**The surface energy and mean nearest-neighbour distance of films that contain aluminium**

The table below lists the surface energy and mean nearest-neighbour distance of 6 films that contain aluminium, all of which were calculated with PET-MAD-S 1.6 in UPET 0.3.1.

| crystal | crystal structure | film | surface energy (J/m²) | mean nearest-neighbour distance (Å) |
|---|---|---|---|---|
| AlSb(110) | zinc blende | 8.8 Å | 0.66 | 2.6550 |
| Al2GaInSb4(11-20) | R3m | 4.4 Å | 0.48 | 2.6401 |
| LaAl3Cu(100) | I4mm | 6.4 Å | 1.31 | 2.5902 |
| Al2AsP(100) | P-4m2 | 6.0 Å | 0.96 | 2.3773 |
| TiAlMoC(11-20) | P-3m1 | 4.5 Å | 2.63 | 2.1998 |
| AlB2N3(010) | Cm | 6.6 Å | 1.59 | 1.5275 |

At 2.6550 Å, the mean nearest-neighbour distance of AlSb(110) is the largest in the table, whereas AlB2N3(010) has the smallest mean nearest-neighbour distance, with 1.5275 Å. In most cases, the crystals with a higher surface energy are the ones whose mean nearest-neighbour distance is smaller, so the two properties tend to change in opposite directions. An example that breaks the trend is AlSb(110), whose surface energy of 0.66 J/m² is higher than the 0.48 J/m² of Al2GaInSb4(11-20), but whose mean nearest-neighbour distance of 2.6550 Å is larger than the 2.6401 Å of Al2GaInSb4(11-20).